Point defects in crystals that contain oxygen compared by change in volume per atom, distance to the site's neighbours and maximum gap near the Fermi level

For 14 point defects in crystals that contain oxygen, we calculated the change in volume per atom, distance to the site's neighbours and maximum gap near the Fermi level with r2SCAN, using VASP, and collect the results here.

| crystal | crystal structure | defect | change in volume (%) | mean distance to neighbours (Å) | max. gap near the Fermi level (eV) |
|---|---|---|---|---|---|
| ZnIn4CdO8 | F-43m | Ga-doped, cell of 28 atoms | -2.4 | 2.0406 | 1.70 |
| FeBO3 | R-3c | Co-doped, cell of 40 atoms | -0.8 | 1.9839 | 0.83 |
| CdSnO3 | R32 | Ag-doped, cell of 30 atoms | -0.1 | 2.3440 | 0.22 |
| ZnCdO2 | P3m1 | 25% Mg | 0.0 | 2.0076 | 0.64 |
| LaCrO3 | R-3c | Ba-doped, cell of 40 atoms | 0.1 | 2.7653 | 2.28 |
| ZrO2 | Pca2_1 | 6.25% N | 0.7 | 2.1727 | 2.16 |
| MgZnO2 | P4/mmm | Al-doped, cell of 32 atoms | 1.3 | 1.9850 | 2.17 |
| BaSr2Ti3O9 | P-3m1 | Nb-doped, cell of 30 atoms | 1.7 | 1.9896 | 2.43 |
| MgZnSiO4 | Cm | Ga-doped, cell of 28 atoms | 2.6 | 1.8642 | 2.24 |
| SiO2 | I-42d | Bi-doped, cell of 48 atoms | 3.0 | 2.1023 | 4.13 |
| SrTiO3 | I4/mcm | S-doped, cell of 40 atoms | 3.3 | 2.2942 | 1.96 |
| ScNbO4 | P2/c | La-doped, cell of 24 atoms | 4.2 | 2.3866 | 3.94 |
| Ba3HfTi2O9 | Pmm2 | Cl-doped, cell of 30 atoms | 6.3 | 2.4693 | 2.71 |
| Na4SeSO8 | F222 | Cl-doped, cell of 28 atoms | 7.8 | 2.6847 | 2.96 |

The largest change in volume per atom in the table belongs to Cl-doped Na4SeSO8 (7.8 %), the smallest to Ga-doped ZnIn4CdO8 (-2.4 %). On the whole, entries whose maximum gap near the Fermi level is larger also show a larger change in volume per atom. Despite a maximum gap near the Fermi level of 2.28 eV, larger than the 1.96 eV of S-doped SrTiO3, Ba-doped LaCrO3 has a change in volume per atom of 0.1 %, which is smaller than the 3.3 % of S-doped SrTiO3. Bi-doped SiO2 is another exception: its maximum gap near the Fermi level of 4.13 eV is larger than the 2.71 eV of Cl-doped Ba3HfTi2O9, yet its change in volume per atom of 3.0 % is smaller than the 6.3 % of Cl-doped Ba3HfTi2O9.